**Band gaps in a set of crystals of space group Cm that contain gallium**

The table below lists the band gaps of 8 crystals of space group Cm that contain gallium, as calculated with LDA in SIESTA. Before the calculations, the structures were relaxed with PBEsol. Unlike the other columns, the mean atomic mass is determined by the formula alone and was not calculated.

```
crystal,mean atomic mass (u),band gap (eV)
Al2GaBN4,24,3.61
ScGa2BN4,31,2.21
Al2GaBP4,32,0.66
AlGaInBP4,43,0.48
AlGaIn2As3P,73,0.40
Al2GaBAs4,54,0.35
AlGa,48,0.00
GaIn3Sb3As,107,0.00
```

Replacing one element by its heavier congeners gives Al2GaBN4 3.61 eV, Al2GaBP4 0.66 eV, Al2GaBAs4 0.35 eV, and the band gap decreases each time. A higher mean atomic mass is usually accompanied by a smaller band gap in this table. An exception is AlGaIn2As3P compared with AlGa. Its mean atomic mass is higher: 73 u versus 48 u. Its band gap is larger: 0.40 eV versus 0.00 eV.

The band gaps from LDA generally fall short of those found by measurement.